The following table gives maximum atomic spin moment and maximum gap near the Fermi level for 10 point defects in crystals that contain oxygen. The values were obtained with RPBE, as implemented in Quantum ESPRESSO. Structural relaxation was done separately, with PBE, before these calculations.

| crystal | crystal structure | defect | max. spin moment of an atom (μB) | max. gap near the Fermi level (eV) |
|---|---|---|---|---|
| SrTiO3 | cubic perovskite | Sr vacancy, cell of 39 atoms | 0.0 | 2.0 |
| NaLuO2 | I4_1/amd | Pb-doped, cell of 32 atoms | 0.1 | 2.2 |
| KNa2AuO2 | Pnnm | K vacancy, cell of 23 atoms | 0.1 | 2.2 |
| Zr3HfO8 | I-42m | 16.7% Bi | 0.1 | 3.1 |
| GeO2 | P4_12_12 | Bi-doped, cell of 24 atoms | 0.2 | 2.1 |
| Zr3GeO8 | I-42m | Nb-doped, cell of 24 atoms | 0.4 | 3.1 |
| ZrO2 | P2_1/c | 6.25% N | 0.5 | 2.8 |
| Al3GaO6 | Cm | Al vacancy (site 1 of 3), cell of 29 atoms | 0.6 | 3.3 |
| Mg2Zn3O5 | R3m | 20% N | 0.7 | 0.4 |
| Y2TaNbO8 | C2 | Nb-on-Y antisite (site 2 of 2), cell of 24 atoms | 1.0 | 2.8 |

The Al vacancy in Al3GaO6 shows the largest maximum gap near the Fermi level in the table, 3.3 eV, while Mg2Zn3O5 with 20% N shows the smallest, 0.4 eV. In this table, the maximum atomic spin moment and the maximum gap near the Fermi level show no clear relation. A mean maximum gap near the Fermi level of 3.0 eV is found for the 3 crystals that contain zirconium, against 2.1 eV for the remaining ones.